### Basal-plane product of resistivity and mean free path, formation energy and volume per atom of crystals of two elements

Calculations with PBE in VASP provide the basal-plane product of resistivity and mean free path, formation energy and volume per atom of the 9 crystals of two elements compiled below.

| crystal | structure | basal-plane product of resistivity and mean free path (×10⁻¹⁶ Ω m²) | formation energy (eV/atom) | volume per atom (Å³) |
|---|---|---|---|---|
| LiSi2 | CdI2 type | 15.2 | 0.056 | 18.49 |
| NbMo | P4/mmm | 6.3 | 0.192 | 17.21 |
| Ga2Cu | CdI2 type | 7.1 | −0.014 | 15.66 |
| Al5Cu | P4/mmm | 5.9 | −0.060 | 15.54 |
| Ag2O | CdI2 type | 11.1 | 0.011 | 14.67 |
| Ru5Re | P-62m | 7.5 | −0.047 | 13.93 |
| LiPt | WC type | 7.3 | −0.621 | 13.92 |
| Ti2N | R-3m | 10.2 | −1.256 | 12.59 |
| FeCu | I4_1/amd | 9.5 | 0.169 | 11.82 |

The basal-plane product of resistivity and mean free path of LiSi2, 15.2 ×10⁻¹⁶ Ω m², is the largest basal-plane product of resistivity and mean free path in the set. At the other end lies Al5Cu, with 5.9 ×10⁻¹⁶ Ω m². No clear relation between basal-plane product of resistivity and mean free path and volume per atom is apparent in this table.